This table collects 15 zinc vacancies in crystals that contain sulfur. Their maximum gap near the Fermi level and defect formation energy were calculated with GPAW at the PBEsol level.

```
crystal,crystal structure,defect,max. gap near the Fermi level (eV),defect formation energy (eV)
MgZn2BeS4,R3m,"Zn vacancy (site 1 of 2), cell of 31 atoms",2.664,4.1
Zn6SeS5,P3m1,"Zn vacancy (site 1 of 6), cell of 35 atoms",1.711,4.1
Zn5CdS6,P3m1,"Zn vacancy (site 3 of 5), cell of 47 atoms",1.552,4.1
MgZnCd2S4,P3m1,"Zn vacancy, cell of 31 atoms",1.646,4.1
ZnS,R3m,"Zn vacancy (site 1 of 4), cell of 31 atoms",2.125,4.0
Zn3CdS4,P3m1,"Zn vacancy (site 2 of 3), cell of 31 atoms",1.541,4.0
Zn2CdHgS4,P3m1,"Zn vacancy (site 2 of 2), cell of 31 atoms",0.886,3.8
Zn3HgS4,Pm,"Zn vacancy (site 3 of 3), +2% biaxial strain in the (010) plane, cell of 31 atoms",1.144,3.8
Zn2SeS,R3m,"Zn vacancy (next to 3 S and 1 Se), cell of 27 atoms",1.709,3.6
Zn3BeSeS3,P3m1,"Zn vacancy (site 2 of 3), cell of 31 atoms",2.321,3.5
ZnHgS2,Cm,"Zn vacancy, +0.5% biaxial strain in the (10-10) plane, cell of 31 atoms",0.649,3.4
MgZn4SeS4,R3m,"Zn vacancy (site 1 of 4), cell of 29 atoms",1.585,3.4
Zn2HgSeS2,P3m1,"Zn vacancy (site 1 of 4), cell of 35 atoms",0.303,3.0
Zn5Te2S3,C2,"Zn vacancy (site 3 of 3), cell of 39 atoms",0.736,2.5
Zn5TeSeS3,Imm2,"Zn vacancy (site 2 of 5), cell of 29 atoms",0.273,2.0
```

- The mean defect formation energy is 4.0 eV for the 4 crystals that contain cadmium and 3.4 eV for all the others.
- Looking at maximum gap near the Fermi level and defect formation energy side by side, most crystals with a larger maximum gap near the Fermi level also show a higher defect formation energy.
- The trend does not hold for the Zn vacancy in Zn3BeSeS3 and the Zn vacancy in Zn5CdS6. The Zn vacancy in Zn3BeSeS3 has a larger maximum gap near the Fermi level than the Zn vacancy in Zn5CdS6 (2.321 eV and 1.552 eV). Its defect formation energy of 3.5 eV is still lower than the 4.1 eV of the Zn vacancy in Zn5CdS6.

Defect energies are given for neutral defects, with atoms exchanged with the pure elements.